## Minimum direct gap, ionisation energy and electron affinity of films that contain oxygen

For 9 films that contain oxygen, the minimum direct gap, ionisation energy and electron affinity were obtained from PBE calculations carried out in GPAW 26.7.0, and the results are compiled below.

\begin{tabular}{lrrrrr}
\hline
crystal & crystal structure & film & minimum direct gap (eV) & ionisation energy (eV) & electron affinity (eV) \\
\hline
CdO(110) & zinc blende & 7.3 Å & 0.66 & 5.681 & 5.02 \\
CdPdO2(110) & Pmna & 5.3 Å & 0.79 & 5.122 & 4.42 \\
Cs2CuAgO2(010) & C2/m & 8.9 Å & 0.86 & 2.625 & 1.77 \\
Cu3AgO2(0001) & R-3m & 6.1 Å & 1.06 & 5.463 & 4.46 \\
SnO2(100) & rutile & 9.7 Å & 1.51 & 8.023 & 6.51 \\
Mg3Si3S2O7(001) & – & 7 Å, S at the surface & 1.77 & 6.004 & 4.26 \\
LaInO3(001) & Pnma & 11.5 Å & 2.07 & 5.481 & 3.41 \\
NbVO5(100) & Pmn2\_1 & 3.7 Å & 2.41 & 7.040 & 4.66 \\
GeSnO4(001) & P2/c & 5.1 Å & 2.76 & 8.498 & 5.83 \\
\hline
\end{tabular}

As a general tendency, crystals whose ionisation energy is higher also have a larger minimum direct gap. An exception is provided by CdO(110) and Cs2CuAgO2(010): CdO(110) has the higher ionisation energy (5.681 eV against 2.625 eV), yet its minimum direct gap is smaller (0.66 eV against 0.86 eV).

The upper end of the minimum direct gap range is occupied by GeSnO4(001) (2.76 eV) and the lower end by CdO(110) (0.66 eV). Cu3AgO2(0001) and LaInO3(001) have nearly the same ionisation energy (5.463 eV and 5.481 eV) but clearly different minimum direct gaps (1.06 eV and 2.07 eV).